## Minimum direct gaps for a set of crystals that contain sulfur

For 7 crystals that contain sulfur we computed the minimum direct gaps at the r2SCAN+D3(BJ) level in GPAW. The results are given in the following table. Before these calculations, all structures were relaxed with PBEsol. The mean atomic mass is not a calculated result. It follows directly from the formula.

\begin{tabular}{lrrr}
\hline
crystal & structure & mean atomic mass (u) & minimum direct gap (eV) \\
\hline
Au8SO3 & P-42m & 137.98 & 0.754 \\
Au3AsS3 & R3c & 108.86 & 1.756 \\
Zn2SeS & Cm & 60.45 & 2.290 \\
Mg3Cd3Se5S & P3m1 & 69.76 & 1.849 \\
CuBiS2 & Pnma & 84.16 & 0.884 \\
Zn2SeS & R3m & 60.45 & 2.095 \\
MgZnCd2S4 & P3m1 & 55.34 & 2.136 \\
\hline
\end{tabular}

Looking at the minimum direct gap, Zn2SeS (Cm) comes out on top with 2.290 eV, and Au8SO3 comes last with 0.754 eV. Broadly speaking, the crystals whose mean atomic mass is higher are the ones whose minimum direct gap is smaller. One exception is Au3AsS3 compared with CuBiS2: Au3AsS3 has the higher mean atomic mass of the two (108.86 u against 84.16 u), yet its minimum direct gap is larger (1.756 eV against 0.884 eV). The mean minimum direct gap is 2.174 eV for the group of 3 crystals that contain zinc, against 1.311 eV outside that group.